## Table: mean nearest-neighbour distance and electron affinity for films that contain zinc

We ran PBEsol calculations in VASP on 12 films that contain zinc and collected their mean nearest-neighbour distance and electron affinity in the table below.

| crystal | crystal structure | film | mean nearest-neighbour distance (Å) | electron affinity (eV) |
|---|---|---|---|---|
| MgZn2HgS4(11-20) | P3m1 | 5.9 Å | 2.3308 | 3.896 |
| ZnTe(10-10) | P6_422 | 9.9 Å | 2.6033 | 3.926 |
| ZnSe(10-10) | P6_3mc | 10.3 Å | 2.3802 | 4.150 |
| CdZnS2(11-20) | P3m1 | 7.9 Å | 2.3291 | 3.978 |
| HfZn2SnO6(010) | P2_1/c | 10.7 Å | 1.9760 | 4.574 |
| Zn4CdS5(11-20) | R3m | 5.8 Å | 2.2881 | 3.722 |
| Zn2Cd3Se2S3(11-20) | R3m | 6.1 Å | 2.3801 | 4.002 |
| ZnGa2TeS3(101) | – | 9 Å, Te at the surface | 2.2970 | 3.921 |
| MgZnSe2(11-20) | – | 8 Å, Se at the surface | 2.4340 | 3.661 |
| ZnBi(010) | Pbca | 7.9 Å | 2.7036 | 4.141 |
| LaZnSbO(100) | P4/nmm | 6.3 Å | 2.4459 | 2.791 |
| MgZnHgS3(11-20) | P3m1 | 6.0 Å | 2.3534 | 3.957 |

The largest mean nearest-neighbour distance belongs to ZnBi(010), with 2.7036 Å, and the smallest mean nearest-neighbour distance to HfZn2SnO6(010), with 1.9760 Å. Plotting the electron affinity against the mean nearest-neighbour distance for this set gives no clear pattern.